**Table of mean nearest-neighbour distance and band gap for crystals of space group I-4m2**

The following table covers 10 crystals of space group I-4m2. The mean nearest-neighbour distance and band gap given there were calculated in VASP with rSCAN.

| crystal | mean nearest-neighbour distance (Å) | band gap (eV) |
|---|---|---|
| PdPtSi | 2.47 | 0.0 |
| SiPb | 2.89 | 0.0 |
| GeSb2S4 | 2.70 | 0.0 |
| GeSb2Se4 | 2.82 | 0.0 |
| Al3Sb2As | 2.58 | 1.3 |
| MgCd2Te2S | 2.69 | 1.6 |
| Al5As2P3 | 2.40 | 1.8 |
| AlGa2P3 | 2.36 | 1.9 |
| Sc2GaInN4 | 2.17 | 2.1 |
| Y2AsPO8 | 1.73 | 5.1 |

Crystals with a larger mean nearest-neighbour distance tend, on the whole, to have a smaller band gap. An exception can be seen in MgCd2Te2S, whose mean nearest-neighbour distance (2.69 Å) is larger than that of PdPtSi (2.47 Å), while its band gap (1.6 eV) is larger than that of PdPtSi (0.0 eV). The mean nearest-neighbour distance is largest for SiPb and smallest for Y2AsPO8, at 2.89 Å and 1.73 Å.